This report covers 12 crystals that contain aluminium. Their densities of states near the Fermi level were obtained from MS2 calculations carried out with VASP. The crystal structures were relaxed beforehand with r2SCAN, a different method from the one used for these values. The mean atomic mass in the table is not a result of the calculations but follows directly from the formula.

```
crystal            DOS within 0.2 eV of the Fermi level (states/eV per atom)  mean atomic mass (u)
Zr2HfAlN4 (Pmm2)                                                        0.25                  55.5
Al4NiPt2Ru (Cmmm)                                                       0.33                  82.2
TiAlAs (Fdd2)                                                           0.33                  49.9
Ba3Al2Sn2 (Immm)                                                        0.35                 100.5
Ba3Al2Pb2 (Immm)                                                        0.36                 125.8
Ba3Al2Si2 (Immm)                                                        0.43                  74.6
Al4CuRu (P4/mmm)                                                        0.45                  45.4
TiAl2W (Pmmm)                                                           0.49                  71.4
NbAlCuPt (F-43m)                                                        0.56                  94.6
Zr3Al (P6_3/mmc)                                                        0.85                  75.2
Ba3Al2In2 (Immm)                                                        1.05                  99.4
Sc3Al (P6_3/mmc)                                                        1.46                  40.5
```

Knowing the mean atomic mass of a crystal in this table tells you little about its density of states near the Fermi level. Sorted from the highest density of states near the Fermi level to the lowest density of states near the Fermi level, the list starts with Sc3Al at 1.46 states/eV per atom and ends with Zr2HfAlN4 at 0.25 states/eV per atom.